Calculated band gaps of crystals of space group Cm

For 15 crystals of space group Cm, the band gaps come from calculations with HSE06 in VASP. The table collects them. The structures used here were relaxed with PBE before these calculations were made. The formula alone gives the mean atomic mass. No calculation was needed for it.

```
crystal       band gap (eV)  mean atomic mass (u)
Tl3Se2SN              0.955                116.74
Ge2Sb2Te5             0.000                114.09
GeSnTe2               0.584                111.63
AlGaIn6Te7S           0.392                106.93
GeSnSb2TeSe4          0.183                 97.59
Zn2TeSe               1.825                 84.33
Ga4In4As3P5           1.096                 69.86
ScIn5N6               1.297                 58.59
MgZnCd4O6             1.635                 52.94
Mg2TeS                2.739                 52.07
HfSiN2O               4.443                 50.12
MgZn3Cd2O6            2.093                 45.10
Sc2AlGaIn2N6          2.777                 41.69
HfSi3Ge2N8            2.763                 37.15
Y2SiGeO7              6.147                 35.50
```

The band gap and the mean atomic mass tend to move in opposite directions. A larger band gap usually comes with a lower mean atomic mass. Compare Tl3Se2SN with GeSnSb2TeSe4. The band gap is 0.955 eV for Tl3Se2SN and 0.183 eV for GeSnSb2TeSe4. The mean atomic mass is 116.74 u for Tl3Se2SN and 97.59 u for GeSnSb2TeSe4, so it is higher for the crystal with the larger band gap. Zn2TeSe and ScIn5N6 form one more exception. The band gap is larger for Zn2TeSe (1.825 eV) than for ScIn5N6 (1.297 eV). The mean atomic mass, however, is higher for Zn2TeSe. It is 84.33 u, compared with 58.59 u for ScIn5N6. The band gap ranges from 0.000 eV for Ge2Sb2Te5 to 6.147 eV for Y2SiGeO7.